## Crystals of the CdI2 type: maximum zone-centre phonon frequency without LO shift, basal-plane product of resistivity and mean free path and lattice parameter a

Calculations with PBE in GPAW gave maximum zone-centre phonon frequency without LO shift, basal-plane product of resistivity and mean free path and lattice parameter a for 6 crystals of the CdI2 type. The results are listed below.

| crystal | max. phonon at Γ, no LO shift (cm⁻¹) | basal-plane product of resistivity and mean free path (×10⁻¹⁶ Ω m²) | a (Å) |
|---|---|---|---|
| IrTe2 | 165.53 | 11.367 | 3.9751 |
| PdTe2 | 174.28 | 13.016 | 4.0888 |
| V2C | 675.91 | 25.944 | 2.8986 |
| RhTe2 | 180.47 | 10.992 | 3.9577 |
| Ta2C | 648.80 | 24.902 | 3.1236 |
| Sc2C | 458.30 | 12.687 | 3.3203 |

V2C has the largest basal-plane product of resistivity and mean free path in the table, 25.944 ×10⁻¹⁶ Ω m². The smallest basal-plane product of resistivity and mean free path belongs to RhTe2, with 10.992 ×10⁻¹⁶ Ω m². Crystals with a larger basal-plane product of resistivity and mean free path mostly have a higher maximum zone-centre phonon frequency without LO shift as well.

IrTe2 and RhTe2 break the trend. The basal-plane product of resistivity and mean free path is larger for IrTe2 (11.367 ×10⁻¹⁶ Ω m²) than for RhTe2 (10.992 ×10⁻¹⁶ Ω m²). The maximum zone-centre phonon frequency without LO shift is lower for IrTe2 (165.53 cm⁻¹) than for RhTe2 (180.47 cm⁻¹). For the 3 crystals that contain tellurium, the basal-plane product of resistivity and mean free path averages 11.792 ×10⁻¹⁶ Ω m². For the remaining crystals it averages 21.178 ×10⁻¹⁶ Ω m².